Calculated minimum direct gaps for crystals of four elements

The numbers in this table are calculated, not measured: minimum direct gaps for 7 crystals of four elements, from PBE+D2 runs in Quantum ESPRESSO. Structures come from an earlier relaxation with PBEsol. The mean atomic mass is not a calculated result. It follows directly from the formula. Calculations of this kind don't show whether all of these crystals can be made, and some exist only on paper.

| crystal | structure | mean atomic mass (u) | minimum direct gap (eV) |
|---|---|---|---|
| Sr2H2BrCl | P4mm | 48.8 | 3.9 |
| Y2AlInN4 | P3m1 | 47.0 | 1.2 |
| Al2GaIn3N6 | Cm | 46.0 | 1.0 |
| YAlInN3 | C2/m | 45.5 | 1.8 |
| SrZnH2F2 | Cmmm | 32.2 | 0.9 |
| MgZnH2F2 | Cmmm | 21.6 | 1.1 |
| NaLiAl2O4 | C2/m | 18.5 | 5.7 |

Of all crystals in the table, NaLiAl2O4 has the largest minimum direct gap (5.7 eV) and SrZnH2F2 the smallest minimum direct gap (0.9 eV). In this table, mean atomic mass and minimum direct gap don't show any clear relation. Splitting the table: the 3 crystals that contain indium average 1.3 eV in minimum direct gap, the rest 2.9 eV.